Summary of maximum atomic spin moment, lattice parameter b and volume per atom for crystals of space group P1

The following table summarises maximum atomic spin moment, lattice parameter b and volume per atom for 10 crystals of space group P1. The values were computed in the unnamed code at the PBEsol level.

| crystal | max. spin moment of an atom (μB) | b (Å) | volume per atom (Å³) |
|---|---|---|---|
| HfMn3Fe3Si5Ge | 1.517 | 4.8723 | 12.323 |
| HfMn3Fe3Si4Ge2 | 1.557 | 4.8967 | 12.475 |
| Co3Cu2Ag2Rh | 1.734 | 5.2422 | 12.740 |
| CoCuAgRh | 1.829 | 5.2685 | 13.194 |
| Co6PtRh4Ir | 1.869 | 5.2702 | 12.348 |
| TiV7O16 | 0.906 | 5.3252 | 10.038 |
| CoCu2Ag2Rh3 | 1.764 | 5.3697 | 13.517 |
| Ti5V3O16 | 0.914 | 5.3940 | 10.370 |
| HfTiV2O8 | 0.744 | 5.4703 | 10.607 |
| GaFe2AgTe4 | 2.910 | 7.4061 | 27.509 |

At the ends of the range of the maximum atomic spin moment stand GaFe2AgTe4 (2.910 μB) and HfTiV2O8 (0.744 μB). The maximum atomic spin moment and the volume per atom tend to rise together, with a larger maximum atomic spin moment usually accompanied by a larger volume per atom.

An exception is seen for Co6PtRh4Ir and Co3Cu2Ag2Rh: Co6PtRh4Ir has the larger maximum atomic spin moment of the two (1.869 μB against 1.734 μB), yet its volume per atom is smaller (12.348 Å³ against 12.740 Å³). Among the 3 crystals that contain vanadium, the maximum atomic spin moment averages 0.855 μB, against 1.883 μB among the others.